## Values of formation energy, density and mean nearest-neighbour distance for crystals that contain germanium

The table lists the formation energy, density and mean nearest-neighbour distance of 10 crystals that contain germanium, calculated with PBE in GPAW 26.7.0. Mean atomic masses are derived from the formulas, not from the calculations.

| crystal | structure | mean atomic mass (u) | formation energy (eV/atom) | density (g/cm³) | mean nearest-neighbour distance (Å) |
|---|---|---|---|---|---|
| Zr2HfGeO8 | P1 | 46.80 | -2.957 | 6.75 | 1.96 |
| Sc2GeTe3Se | Imm2 | 89.19 | -0.888 | 5.31 | 2.78 |
| CeNi2SiGe | I4mm | 71.64 | -0.736 | 7.36 | 2.49 |
| Ta3Si4Ge2 | C2 | 88.94 | -0.374 | 9.68 | 2.60 |
| GeSnTeSe | P4/mmm | 99.48 | -0.211 | 5.99 | 3.01 |
| V4Ge3SnH4 | P-6m2 | 45.37 | -0.096 | 6.70 | 2.10 |
| ZnGeN2 | P2_1/c | 41.51 | -0.095 | 5.55 | 1.92 |
| Si5Ge3 | C2/c | 44.79 | 0.019 | 3.43 | 2.39 |
| Ga3Ge | Cu3Au type | 70.45 | 0.070 | 6.12 | 3.00 |
| Si5Ge3SnC3 | P3m1 | 42.75 | 0.400 | 4.22 | 2.09 |

The mean nearest-neighbour distance ranges from 1.92 Å for ZnGeN2 to 3.01 Å for GeSnTeSe. A larger mean nearest-neighbour distance mostly goes with a higher mean atomic mass in these crystals. An exception is Si5Ge3: its mean nearest-neighbour distance is larger than that of Zr2HfGeO8 (2.39 Å against 1.96 Å), yet its mean atomic mass is lower (44.79 u against 46.80 u). The mean nearest-neighbour distance of GeSnTeSe, 3.01 Å, is close to that of Ga3Ge, 3.00 Å. Their mean atomic mass differs markedly, 99.48 u against 70.45 u.